Table: mean nearest-neighbour distance, effective hole mass and band gap for crystals that contain sodium

Runs with WC in SIESTA give the mean nearest-neighbour distance, effective hole mass and band gap of 7 crystals that contain sodium shown below.

```json
[
  {"crystal": "Na3Sb", "structure": "P6_3/mmc", "mean nearest-neighbour distance (Å)": 3.12, "hole mass (mₑ)": 0.2, "band gap (eV)": 0.5},
  {"crystal": "NaAg2SbS4", "structure": "I-42m", "mean nearest-neighbour distance (Å)": 2.49, "hole mass (mₑ)": 0.8, "band gap (eV)": 0.5},
  {"crystal": "Na2Mg2CS", "structure": "P4mm", "mean nearest-neighbour distance (Å)": 2.46, "hole mass (mₑ)": 0.9, "band gap (eV)": 0.6},
  {"crystal": "NaBiO2", "structure": "R-3m", "mean nearest-neighbour distance (Å)": 2.46, "hole mass (mₑ)": 2.4, "band gap (eV)": 0.9},
  {"crystal": "NaCu3O2", "structure": "R-3m", "mean nearest-neighbour distance (Å)": 1.88, "hole mass (mₑ)": 0.8, "band gap (eV)": 1.2},
  {"crystal": "NaSc2AgO4", "structure": "C2/m", "mean nearest-neighbour distance (Å)": 2.19, "hole mass (mₑ)": 1.9, "band gap (eV)": 2.3},
  {"crystal": "KNaGa2O4", "structure": "P-1", "mean nearest-neighbour distance (Å)": 2.14, "hole mass (mₑ)": 2.1, "band gap (eV)": 2.9}
]
```

Crystals with a larger band gap tend to have a smaller mean nearest-neighbour distance. Exceptions exist, among them NaSc2AgO4 and NaCu3O2. The band gap of NaSc2AgO4 is larger (2.3 eV versus 1.2 eV), while its mean nearest-neighbour distance is larger (2.19 Å versus 1.88 Å). Of all entries, NaCu3O2 shows the smallest mean nearest-neighbour distance, 1.88 Å, and Na3Sb the largest mean nearest-neighbour distance, 3.12 Å. As a rule, WC gives band gaps that are smaller than measured ones. The calculations say nothing about whether all these crystals can be made, and some of them are known only on paper.